The table below gives the density, formation energy and mean nearest-neighbour distance of 7 crystals that contain phosphorus, calculated with PET-MAD-S 1.6 in UPET 0.3.1. Unlike the other columns, the mean atomic mass is taken from the formula rather than from the calculations.

```
crystal          density (g/cm³)  mean atomic mass (u)  formation energy (eV/atom)  mean nearest-neighbour distance (Å)
CaHgP (P-62m)                6.7                 90.55                       -0.63                               2.8903
Na4PBr2N (P3m1)              2.7                 37.09                       -1.02                               2.5383
ZrRuP (Pnma)                 8.1                 74.42                       -1.24                               2.5212
Al7As6P (R3)                 3.5                 47.81                       -0.63                               2.4312
Ga5SbP4 (Imm2)               4.5                 59.43                       -0.43                               2.3851
Al3AsP2 (Imm2)               2.8                 36.30                       -0.69                               2.3850
GaAlP2 (P3m1)                3.2                 39.66                       -0.62                               2.3647
```

At 8.1 g/cm³, the density of ZrRuP exceeds that of every other entry, and at 2.7 g/cm³, the density of Na4PBr2N is below all the rest. There is a general tendency for the density to be higher where the mean atomic mass is higher, although the pattern is not strict. An exception is CaHgP compared with ZrRuP: although the mean atomic mass of CaHgP is higher (90.55 u against 74.42 u), its density is lower (6.7 g/cm³ against 8.1 g/cm³). Volume per atom decides the comparison here. At 22.454 Å³ for CaHgP and 15.309 Å³ for ZrRuP, it more than offsets the heavier atoms of CaHgP, which is why CaHgP is less dense. Averaged over the 3 crystals that contain aluminium, the density is 3.2 g/cm³. For the remaining crystals the average is 5.5 g/cm³.